### Table of distance to the site's neighbours, change in volume per atom and substitution energy for silver-doped crystals that contain oxygen

The values in the table are computed ones: the distance to the site's neighbours, change in volume per atom and substitution energy of 7 silver-doped crystals that contain oxygen, from MACE-MPA-0+D3(BJ) runs in MACE 0.3.16.

\begin{tabular}{lrrrrr}
\hline
crystal & crystal structure & defect & mean distance to neighbours (Å) & change in volume (\%) & substitution energy (eV) \\
\hline
Cd3Cu2Sn3O8 & C2 & Ag-doped, cell of 32 atoms & 2.656 & 0.341 & 0.982 \\
Cd2SeSO8 & Pm & Ag-doped, cell of 24 atoms & 2.342 & 0.747 & 3.074 \\
Mg4GeSnO8 & P3m1 & Ag-doped, cell of 28 atoms & 2.328 & 3.097 & 5.988 \\
Be3CdO4 & Pm & Ag-doped, cell of 32 atoms & 2.264 & 0.007 & 1.853 \\
MgZnO2 & P-4m2 & Ag-doped, cell of 32 atoms & 2.247 & 2.135 & 5.835 \\
MgZn7O8 & Amm2 & Ag-doped, cell of 32 atoms & 2.239 & 1.688 & 3.357 \\
BaTiO3 & Amm2 & Ag-doped, cell of 40 atoms & 2.154 & 1.144 & 10.687 \\
\hline
\end{tabular}

Crystals with a higher substitution energy tend to have a larger change in volume per atom as well, though this is not a strict rule. Compare Ag-doped BaTiO3 with Ag-doped MgZnO2. Although Ag-doped BaTiO3 has a higher substitution energy (10.687 eV versus 5.835 eV), its change in volume per atom is smaller (1.144 % versus 2.135 %).